# Calculated mean nearest-neighbour distance and formation energy for crystals that contain arsenic

This page collects calculated mean nearest-neighbour distance and formation energy for 13 crystals that contain arsenic. The calculations used LDA in SIESTA 5.4.2.

| crystal | mean nearest-neighbour distance (Å) | formation energy (eV/atom) |
|---|---|---|
| Nb4AsP3 (Cc) | 2.52 | -1.015 |
| RbMg2AsSe (I-4m2) | 2.66 | -0.759 |
| Al5AsP4 (R3m) | 2.36 | -0.586 |
| Al3Ga4As7 (C2) | 2.45 | -0.400 |
| TaAsI (P3m1) | 2.65 | -0.380 |
| Ga5AsP4 (R3m) | 2.35 | -0.380 |
| Al8Sb3As3P2 (P3m1) | 2.47 | -0.339 |
| GaInAsN (P3m1) | 2.12 | -0.273 |
| BiAsTe2Se (R3m) | 2.93 | -0.174 |
| Al2BiAs (P-4m2) | 2.55 | -0.155 |
| In3B2As3P2 (R3m) | 2.27 | 0.117 |
| WAs2 (I4/mmm) | 2.66 | 0.227 |
| AlB5As6 (Amm2) | 1.98 | 0.495 |

The table shows no clear link between mean nearest-neighbour distance and formation energy.